## Calculated formation energy, longitudinal speed of sound and mean nearest-neighbour distance for crystals that contain palladium

The values of formation energy, longitudinal speed of sound and mean nearest-neighbour distance shown here for 13 crystals that contain palladium were obtained from calculations with PET-MAD-S 1.6, run in UPET.

```
crystal        structure  formation energy (eV/atom)  longitudinal speed of sound (km/s)  mean nearest-neighbour distance (Å)
Cu2PdH2           I4/mmm                        0.06                               4.556                                 1.78
CdPdP4                Pc                       -0.20                               4.771                                 2.29
PdPtSi2               Cc                       -0.62                               5.078                                 2.43
Pd2Si               Pnnm                       -0.46                               4.420                                 2.44
TaPd8             I4/mmm                       -0.34                               4.456                                 2.72
Pd2Bi2TeSe          P2_1                       -0.38                               3.419                                 2.73
PdPtPbSb            P3m1                       -0.38                               3.349                                 2.76
AuPdSnBi            P3m1                       -0.22                               2.894                                 2.78
CdPd2        cubic Laves                       -0.23                               3.873                                 2.78
InPd5                R32                       -0.32                               4.228                                 2.79
YInPd       half-Heusler                       -0.76                               3.760                                 2.88
AuPdPb8             C222                       -0.11                               2.202                                 2.92
Rb2Pd3Te4           Fddd                       -0.73                               2.115                                 2.92
```

The longitudinal speed of sound ranges from 2.115 km/s for Rb2Pd3Te4 to 5.078 km/s for PdPtSi2. On the whole, longitudinal speed of sound and mean nearest-neighbour distance move in opposite directions here: where the longitudinal speed of sound is higher, the mean nearest-neighbour distance is mostly smaller. The comparison of InPd5 with Pd2Bi2TeSe runs against the tendency: the longitudinal speed of sound of InPd5 is higher (4.228 km/s against 3.419 km/s), whereas its mean nearest-neighbour distance is larger (2.79 Å against 2.73 Å).